Calculated values of mean nearest-neighbour distance and formation energy for 19 crystals that contain gold follow. Method: WC. Program: GPAW 26.7.0. Mean atomic mass is taken from the formula, not from the calculations.

| crystal | mean nearest-neighbour distance (Å) | mean atomic mass (u) | formation energy (eV/atom) |
|---|---|---|---|
| AgAu2PSe4 (I-42m) | 2.4013 | 106.1 | 0.047 |
| CdAgAuSiSe4 (I-4) | 2.4260 | 95.2 | -0.249 |
| AuSi (NiAs type) | 2.6299 | 112.5 | 0.102 |
| LaAu2Ge2 (I4/mmm) | 2.7061 | 135.6 | -0.659 |
| ZrInAu (half-Heusler) | 2.7813 | 134.3 | -0.558 |
| ScAuSn (half-Heusler) | 2.7835 | 120.2 | -0.848 |
| Sr2Au2AsP (P-6m2) | 2.7865 | 112.5 | -0.944 |
| ZnAu3 (Cu3Au type) | 2.8618 | 164.1 | -0.130 |
| InAuSn (half-Heusler) | 2.8618 | 143.5 | -0.222 |
| MnAu3 (Cu3Au type) | 2.8779 | 161.5 | 0.043 |
| Ag3Au (Cu3Au type) | 2.8789 | 130.1 | -0.051 |
| AuBi (NiAs type) | 2.8866 | 203.0 | -0.078 |
| GaAu3 (Cu3Au type) | 2.8899 | 165.2 | -0.074 |
| AuPb (NiAs type) | 2.8924 | 202.1 | -0.098 |
| InAuSn2 (P-6m2) | 2.8942 | 137.3 | -0.084 |
| Au7Sn (Fm-3m) | 2.9420 | 187.2 | -0.034 |
| Au3Sn (Cu3Au type) | 2.9848 | 177.4 | -0.047 |
| LaAu3 (Fm-3m) | 3.0442 | 182.5 | -0.645 |
| Na3Au (Fm-3m) | 3.1431 | 66.5 | -0.145 |

For AuSi the formation energy is 0.102 eV/atom, the highest formation energy listed. For Sr2Au2AsP it is -0.944 eV/atom, the lowest formation energy listed. Sorting by the formation energy gives no recognizable order in the mean atomic mass.